# Sheets that contain sulfur: calculated minimum direct gap and ionisation energy

Listed below are the minimum direct gap and ionisation energy of 11 sheets that contain sulfur. All values were calculated at the HSE06+D3 level, with VASP used throughout.

<table>
<tr><th>crystal</th><th>form</th><th>minimum direct gap (eV)</th><th>ionisation energy (eV)</th></tr>
<tr><td>SiS2</td><td>parallel, S over a deeper S</td><td>2.94</td><td>7.02</td></tr>
<tr><td>SnS2</td><td>3 layers</td><td>2.69</td><td>7.38</td></tr>
<tr><td>V2Pd3S8</td><td>2 layers</td><td>2.51</td><td>7.44</td></tr>
<tr><td>SbS2</td><td>single layer</td><td>2.36</td><td>5.23</td></tr>
<tr><td>PdPt3S8</td><td>single layer</td><td>2.22</td><td>6.95</td></tr>
<tr><td>InS</td><td>3 layers</td><td>2.06</td><td>6.47</td></tr>
<tr><td>ZrHf4S10</td><td>2 layers</td><td>2.03</td><td>7.00</td></tr>
<tr><td>ZrS3</td><td>2 layers</td><td>2.01</td><td>6.58</td></tr>
<tr><td>As2Te2S</td><td>parallel, Te over Te</td><td>1.32</td><td>5.02</td></tr>
<tr><td>Hf2TiSe4S2</td><td>single layer</td><td>1.00</td><td>6.05</td></tr>
<tr><td>SiS</td><td>4 layers</td><td>0.90</td><td>5.37</td></tr>
</table>

The minimum direct gap and the ionisation energy are found to rise together in most cases. SbS2 goes against this: its minimum direct gap is larger than that of ZrS3 (2.36 eV against 2.01 eV), yet its ionisation energy is lower (5.23 eV against 6.58 eV). The highest ionisation energy in the table is found for V2Pd3S8 (7.44 eV), and the lowest for As2Te2S (5.02 eV).